The table below lists the density of states near the Fermi level, work function and surface energy of 18 films with (100) faces that contain tungsten, calculated with r2SCAN in GPAW.

| crystal | crystal structure | film | DOS within 0.2 eV of the Fermi level (states/eV per atom) | work function (eV) | surface energy (J/m²) |
|---|---|---|---|---|---|
| TiW(100) | Cmmm | 7.9 Å | 1.2 | 3.8 | 2.74 |
| Ta2W2CN3(100) | Imm2 | 7.3 Å | 0.4 | 4.7 | 3.11 |
| VWSi4(100) | Cmmm | 11.2 Å | 0.6 | 4.1 | 2.28 |
| WSiGe(100) | I4mm | 9.8 Å | 0.5 | 4.9 | 2.46 |
| NbWGe4(100) | C2/m | 12.5 Å | 0.5 | 4.3 | 1.44 |
| TaWMoSi6(100) | Fmm2 | 6.8 Å | 0.7 | 4.2 | 2.29 |
| TiWSi2(100) | Pmn2_1 | 7.9 Å | 0.6 | 4.3 | 1.97 |
| WMoC(100) | Pca2_1 | 12.1 Å | 0.6 | 4.2 | 3.13 |
| TiWO4(100) | Pmn2_1 | 7.1 Å | 0.4 | 3.5 | 1.54 |
| TiW3(100) | C2/m | 8.9 Å | 0.9 | 4.8 | 3.16 |
| RuWO4(100) | Cmmm | 6.8 Å | 0.7 | 5.8 | 1.38 |
| WMo5(100) | C2/m | 15.4 Å | 0.6 | 4.1 | 3.13 |
| W2MoSi4Ge2(100) | Fmm2 | 9.2 Å | 0.5 | 4.3 | 2.17 |
| WMoSi4(100) | Cmmm | 9.0 Å | 0.4 | 4.2 | 2.34 |
| NbWSi2Ge2(100) | C2/m | 12.2 Å | 0.5 | 4.3 | 1.74 |
| IrW(100) | Pmma | 11.1 Å | 0.7 | 5.1 | 2.82 |
| AlWMo(100) | I4mm | 8.1 Å | 0.7 | 4.0 | 3.02 |
| WGe2(100) | I4/mmm | 8.3 Å | 0.5 | 4.9 | 2.06 |

The surface energy and the work function show no clear relation in this table. The largest work function in the set belongs to RuWO4(100) (5.8 eV), and the smallest belongs to TiWO4(100) (3.5 eV).